**Density of states near the Fermi level and maximum atomic spin moment across crystals that contain nickel**

Below are 9 crystals that contain nickel. For each one, the table shows the density of states near the Fermi level and maximum atomic spin moment that come out of our SCAN calculations in VASP 6.6.1. We don't relax the structures in these runs. That step uses r2SCAN, a different method, and happens first.

| crystal | structure | DOS within 0.2 eV of the Fermi level (states/eV per atom) | max. spin moment of an atom (μB) |
|---|---|---|---|
| NiBiO3 | Imma | 0.182 | 1.1 |
| Al3CoNiPt | Amm2 | 0.228 | 1.3 |
| V2CoNi2Si4 | P3m1 | 0.420 | 0.7 |
| CoNiSe2 | R-3m | 0.595 | 0.8 |
| LuNi5 | P6/mmm | 0.733 | 0.5 |
| Co6NiPd | Pmm2 | 0.760 | 1.9 |
| Co6NiPt | Pmm2 | 0.773 | 1.9 |
| Fe3Co2Ni | P4/mmm | 0.850 | 3.0 |
| CoNi3 | P6_3/mmc | 1.203 | 2.0 |

Of all these crystals, LuNi5 shows the smallest maximum atomic spin moment at 0.5 μB, while Fe3Co2Ni reaches 3.0 μB, the largest maximum atomic spin moment here. If we compare any two crystals, the one with the larger maximum atomic spin moment most often has the higher density of states near the Fermi level as well. Not every pair follows it. NiBiO3 has a maximum atomic spin moment of 1.1 μB and LuNi5 one of 0.5 μB, but the density of states near the Fermi level of NiBiO3 is 0.182 states/eV per atom, which is lower than the 0.733 states/eV per atom of LuNi5. Now look at Al3CoNiPt and CoNiSe2, which give another exception. The maximum atomic spin moment of Al3CoNiPt is larger (1.3 μB versus 0.8 μB), but its density of states near the Fermi level comes out lower than that of CoNiSe2 (0.228 states/eV per atom versus 0.595 states/eV per atom).